**A table of net spin moment per atom and density of states near the Fermi level for films that contain phosphorus**

This table gives calculated values of net spin moment per atom and density of states near the Fermi level for 9 films that contain phosphorus. The calculations were done with PBE in SIESTA. Before these calculations, the crystal structures were relaxed with a different method, PBEsol.

| crystal | crystal structure | film | net moment per atom (μB) | DOS within 0.2 eV of the Fermi level (states/eV per atom) |
|---|---|---|---|---|
| ScMnNi2P2(010) | Pmc2_1 | 20.6 Å | 0.53 | 0.61 |
| MnFeP2(010) | Pmn2_1 | 15.5 Å | 0.43 | 0.71 |
| CaMn2P2(11-20) | P-3m1 | 5.6 Å | 0.89 | 0.61 |
| Ba3Mn6Sb2P4(101) | – | 11 Å, Sb at the surface | 0.74 | 0.69 |
| BaMn2P2(101) | – | 11 Å, P at the surface | 0.77 | 0.66 |
| FeCo2WP2(100) | Pmn2_1 | 5.4 Å | 0.16 | 0.92 |
| LaCo2P2(101) | I4/mmm | 10.6 Å | 0.01 | 0.80 |
| VNiP(110) | half-Heusler | 9.5 Å | 0.51 | 1.11 |
| Ba3Mn6As2P4(101) | – | 11 Å, As at the surface | 0.78 | 0.69 |

Broadly speaking, where the density of states near the Fermi level is higher, the net spin moment per atom is smaller. Compare Ba3Mn6As2P4(101) with ScMnNi2P2(010). Although Ba3Mn6As2P4(101) has the higher density of states near the Fermi level of the two (0.69 states/eV per atom and 0.61 states/eV per atom), its net spin moment per atom of 0.78 μB is larger than the 0.53 μB of ScMnNi2P2(010). Averaged over the 6 crystals that contain manganese, the density of states near the Fermi level is 0.66 states/eV per atom, compared with 0.94 states/eV per atom for the remaining crystals.